## Crystals that contain oxygen: density, volume per atom and band gap

Let's look at 16 crystals that contain oxygen. We use SIESTA with vdW-DF-C09 to calculate their density, volume per atom and band gap, and the table sums them up. Unlike the other columns, the mean atomic mass follows from the formula rather than from the calculations.

| crystal | structure | density (g/cm³) | volume per atom (Å³) | mean atomic mass (u) | band gap (eV) |
|---|---|---|---|---|---|
| Sr2HfTaO6 | C2/m | 7.883 | 13.285 | 63.1 | 0.000 |
| TiWO4 | P-6m2 | 7.308 | 11.198 | 49.3 | 0.000 |
| SrFeO3 | cubic perovskite | 5.817 | 10.931 | 38.3 | 0.000 |
| CdCuO2 | P4/mmm | 7.562 | 11.417 | 52.0 | 0.000 |
| TaNb2AsO10 | Pm | 5.293 | 13.482 | 43.0 | 0.000 |
| GeSnO2 | P4/nmm | 5.855 | 15.836 | 55.8 | 0.671 |
| TiO2 | fluorite | 4.831 | 9.151 | 26.6 | 1.149 |
| SrCu2O2 | I4_1/amd | 5.739 | 14.278 | 49.3 | 1.743 |
| Ta3NbN4O4 | Cm | 7.771 | 13.458 | 63.0 | 1.988 |
| Al2GaInO6 | Cm | 5.097 | 10.898 | 33.5 | 2.278 |
| Li2TaSbO6 | R3 | 6.461 | 10.603 | 41.3 | 2.655 |
| Ba2LaNbO6 | C2/m | 6.258 | 15.987 | 60.2 | 3.028 |
| LaBiO3 | R3c | 7.816 | 16.821 | 79.2 | 3.038 |
| YIO | P4/nmm | 5.598 | 22.919 | 77.3 | 3.300 |
| YAlO3 | P6_3/mmc | 4.598 | 11.837 | 32.8 | 3.574 |
| ZrO2 | P2_1/c | 5.883 | 11.593 | 41.1 | 3.633 |

The table shows a clear tendency. Crystals whose density is higher mostly have a mean atomic mass that is higher too. Take TiWO4 and YIO. The density of TiWO4 is higher, 7.308 g/cm³ against 5.598 g/cm³, but its mean atomic mass, 49.3 u, is lower than that of YIO, 77.3 u. Why is YIO less dense than TiWO4 when its atoms are heavier? It comes down to room. The volume per atom of YIO is 22.919 Å³, while that of TiWO4 is 11.198 Å³, and density is mass over volume per atom. If we scan the density column, Sr2HfTaO6 comes out on top and YAlO3 ends up at the bottom.